None of the numbers below were measured. The minimum direct gap, ionisation energy and electron affinity of these 11 single layers that contain sulfur were calculated with HSEsol in VASP 6.6.1. The atomic positions and cell shapes come from an earlier relaxation with PBE.

<table>
<tr><th>crystal</th><th>minimum direct gap (eV)</th><th>ionisation energy (eV)</th><th>electron affinity (eV)</th></tr>
<tr><td>ZrTiSn2S8</td><td>1.52</td><td>7.134</td><td>6.243</td></tr>
<tr><td>HfSnS4</td><td>1.76</td><td>7.276</td><td>6.216</td></tr>
<tr><td>HfNb2MoSe4S4</td><td>0.51</td><td>6.210</td><td>5.704</td></tr>
<tr><td>Bi2S3</td><td>1.99</td><td>6.976</td><td>5.346</td></tr>
<tr><td>ZrTiPt2S8</td><td>1.37</td><td>6.514</td><td>5.163</td></tr>
<tr><td>ZrHfSe2S2</td><td>1.33</td><td>6.374</td><td>5.151</td></tr>
<tr><td>SnS2</td><td>2.59</td><td>7.442</td><td>5.115</td></tr>
<tr><td>Hf3TeS5</td><td>0.85</td><td>5.518</td><td>4.821</td></tr>
<tr><td>La2Se2S</td><td>3.17</td><td>7.448</td><td>4.425</td></tr>
<tr><td>CuInS2</td><td>2.35</td><td>6.638</td><td>4.289</td></tr>
<tr><td>MoS2</td><td>2.24</td><td>6.432</td><td>4.189</td></tr>
</table>

Look down the table and a trend appears: crystals whose ionisation energy is higher usually have a minimum direct gap that is larger. The trend does not hold for ZrTiSn2S8 and MoS2. With 7.134 eV against 6.432 eV, ZrTiSn2S8 is the one whose ionisation energy is higher, but its minimum direct gap is smaller (1.52 eV against 2.24 eV).